### Calculated electron affinity, minimum direct gap and ionisation energy of films that contain zinc

Using GPAW 26.7.0 at the PBE level, we obtain the electron affinity, minimum direct gap and ionisation energy for 16 films that contain zinc. The table below summarizes them. Before these calculations, we relax the crystal structures with PBEsol.

```
crystal            crystal structure                    film  electron affinity (eV)  minimum direct gap (eV)  ionisation energy (eV)
Mg2ZnSnO4(110)                     –  8 Å, Sn at the surface                    2.57                      2.6                     4.5
ZnSe(10-10)                 wurtzite                   3.5 Å                    3.04                      2.6                     5.6
Na2Zn2S3(010)                 P2_1/c                   7.1 Å                    2.38                      2.4                     4.8
Zn2Cd2SeS3(11-20)                  –  8 Å, Se at the surface                    3.85                      2.2                     6.0
CdZnS2(11-20)                    R3m                   7.9 Å                    3.98                      2.1                     6.1
ZnSiS3(010)                       Cc                  11.1 Å                    4.11                      2.1                     5.8
Zn2TeSe(11-20)                  P3m1                   8.3 Å                    3.50                      2.0                     5.5
Zn2CdHgS4(11-20)                P3m1                   7.9 Å                    4.13                      1.8                     6.0
ZnHgSeS(11-20)                  P3m1                   6.0 Å                    4.07                      1.7                     5.7
Zn2CdSe3(10-10)               P6_3mc                  10.6 Å                    4.13                      1.4                     5.5
Mg2ZnO3(10-10)                 P-3m1                   5.2 Å                    4.36                      1.3                     5.7
ZnGeN2(100)                   Pna2_1                   8.2 Å                    4.30                      1.3                     5.5
Zn2HgTe2Se(100)                 Imm2                   8.6 Å                    3.92                      1.2                     5.2
ZnTe(10-10)                   P6_422                  13.5 Å                    4.04                      0.9                     4.9
ZnSiP2(11-20)                    R3m                   7.5 Å                    4.71                      0.9                     5.3
Zn3Te2O(10-10)                     –  11 Å, O at the surface                    4.33                      0.7                     5.0
```

Knowing the minimum direct gap of a crystal in this table tells little about its ionisation energy. Among these crystals, CdZnS2(11-20) has the highest ionisation energy, 6.1 eV, and Mg2ZnSnO4(110) the lowest, 4.5 eV. The 4 crystals that contain cadmium have a mean ionisation energy of 5.9 eV, the others one of 5.3 eV.